# Effective hole mass, density and volume per atom of crystals that contain caesium

The effective hole mass, density and volume per atom of 15 crystals that contain caesium were calculated with PBE in SIESTA, and the results are collected in the following table.

| crystal | hole mass (mₑ) | density (g/cm³) | volume per atom (Å³) |
|---|---|---|---|
| Cs2NaBiF6 (Fm-3m) | 5.5 | 5.1 | 19.8 |
| Cs2NaTaS4 (Fddd) | 3.0 | 3.4 | 36.7 |
| Cs2BrClO6 (Cm) | 2.7 | 3.9 | 20.2 |
| CsAgCl2 (Cmcm) | 1.4 | 4.3 | 30.0 |
| Cs2CuAgO2 (C2/m) | 1.3 | 4.5 | 28.8 |
| Cs5ICl4 (P4/mmm) | 1.1 | 3.5 | 44.6 |
| Cs4ICl3 (Im-3m) | 0.9 | 4.1 | 38.8 |
| Cs2CuAuO2 (C2/m) | 0.7 | 5.3 | 29.0 |
| CsAu3O2 (P-3m1) | 0.6 | 7.8 | 26.8 |
| Cs2AgSbCl6 (Fm-3m) | 0.4 | 3.7 | 32.1 |
| Cs2Y2Cd2Te5Se (Amm2) | 0.4 | 5.1 | 37.4 |
| CsGeI2Br (Pmmm) | 0.4 | 4.4 | 40.6 |
| Cs2CdPbBr3Cl3 (Cmmm) | 0.4 | 4.2 | 36.7 |
| Cs2AgSbI6 (Fm-3m) | 0.3 | 4.6 | 44.9 |
| Cs2SnPbI5Cl (Pmmm) | 0.1 | 4.3 | 49.3 |

No crystal in the table exceeds the effective hole mass of Cs2NaBiF6 (5.5 mₑ), and none falls below that of Cs2SnPbI5Cl (0.1 mₑ). A larger volume per atom is, for most entries, accompanied by a smaller effective hole mass. This does not apply to every pair. Cs2NaTaS4 has a larger volume per atom than CsAu3O2 (36.7 Å³ and 26.8 Å³) and nevertheless a larger effective hole mass (3.0 mₑ and 0.6 mₑ). Although the volume per atom of Cs2NaTaS4, 36.7 Å³, is almost equal to that of Cs2Y2Cd2Te5Se, 37.4 Å³, their effective hole masses differ clearly, at 3.0 mₑ and 0.4 mₑ.